## Point defects in crystals that contain magnesium: defect formation energy, maximum atomic spin moment and outward shift of the neighbours

Listed below are 16 point defects in crystals that contain magnesium together with their defect formation energy, maximum atomic spin moment and outward shift of the neighbours. These values were obtained from calculations with PBEsol performed in VASP.

| crystal | crystal structure | defect | defect formation energy (eV) | max. spin moment of an atom (μB) | mean outward shift of neighbours (Å) |
|---|---|---|---|---|---|
| MgCr2O4 | I4_1/amd | Cr vacancy, cell of 27 atoms | 4.0 | 2.65 | 0.18 |
| MgTiB2O6 | R-3 | Ti-on-Mg antisite, cell of 40 atoms | 0.9 | 0.78 | −0.07 |
| Mg2FeH6 | Fm-3m | H vacancy, cell of 35 atoms | 1.5 | 0.49 | 0.00 |
| MgAlInO4 | R3m | Al vacancy, cell of 27 atoms | 11.8 | 0.47 | 0.19 |
| MgZn3O4 | I-42m | Zn vacancy (site 2 of 2), cell of 31 atoms | 5.7 | 0.32 | 0.28 |
| Mg4ZnCdO6 | Cm | Mg vacancy (site 1 of 4), cell of 35 atoms | 8.5 | 0.30 | 0.28 |
| Mg2GeSnO6 | R3 | Mg vacancy (site 1 of 2), cell of 39 atoms | 9.0 | 0.27 | 0.14 |
| Mg2GeO4 | Imma | Mg vacancy (site 1 of 3), cell of 27 atoms | 9.0 | 0.26 | 0.09 |
| Mg6ZnO7 | C2/m | Mg vacancy (site 3 of 3), cell of 41 atoms | 7.8 | 0.24 | 0.14 |
| MgGaInO4 | R3m | Mg-on-Ga antisite, cell of 28 atoms | 0.4 | 0.21 | 0.06 |
| Mg3B2O6 | Pnnm | Mg vacancy (site 1 of 2), cell of 43 atoms | 9.5 | 0.21 | 0.13 |
| Mg4ZnO5 | R-3m | Zn vacancy, cell of 39 atoms | 5.5 | 0.20 | 0.08 |
| Mg2SiSnO6 | R3 | Mg-on-Sn antisite, cell of 40 atoms | 1.9 | 0.19 | 0.01 |
| MgCdCl4 | – | Mg vacancy, sheet, cell of 23 atoms | 8.1 | 0.19 | 0.15 |
| MgO | rock salt | Mg vacancy, cell of 53 atoms | 8.5 | 0.16 | 0.11 |
| MgZnO2 | R-3m | Mg vacancy, +2.4% biaxial strain in the (0001) plane, cell of 27 atoms | 7.3 | 0.16 | 0.19 |

Ordering the crystals by maximum atomic spin moment did not bring their defect formation energy into any evident pattern.

The defect energies were calculated for neutral defects, with atoms exchanged against the pure elements.